The following density, mean nearest-neighbour distance and density of states near the Fermi level values were obtained from VASP calculations with r2SCAN. The set comprised 13 crystals that contain carbon.

| crystal | structure | density (g/cm³) | mean nearest-neighbour distance (Å) | DOS within 0.2 eV of the Fermi level (states/eV per atom) |
|---|---|---|---|---|
| Si3C2 | C2/m | 2.958 | 1.80 | 0.12 |
| Si5Ge2C3 | Imm2 | 3.847 | 2.01 | 0.11 |
| Ti2CN | Pmmn | 5.139 | 2.13 | 0.28 |
| WSiC | I4mm | 9.799 | 2.15 | 0.59 |
| Ta3Al2C5 | C2/m | 10.295 | 2.17 | 0.16 |
| Nb5C2N3 | C2/m | 8.031 | 2.19 | 0.41 |
| WMo3C4 | Pmm2 | 10.373 | 2.19 | 0.19 |
| Hf2Ti2NbC5 | R3m | 8.871 | 2.23 | 0.21 |
| Zr2TaMoC4 | C2/m | 8.939 | 2.25 | 0.34 |
| Hf3TiC4 | Pmmm | 10.990 | 2.26 | 0.12 |
| ZrHf2C3 | P-3m1 | 10.593 | 2.33 | 0.12 |
| Ta4BC | I422 | 15.564 | 2.44 | 0.44 |
| LaNbC2 | P4/mmm | 7.100 | 2.46 | 0.20 |

No clear relation between the mean nearest-neighbour distance and the density of states near the Fermi level was found in this table.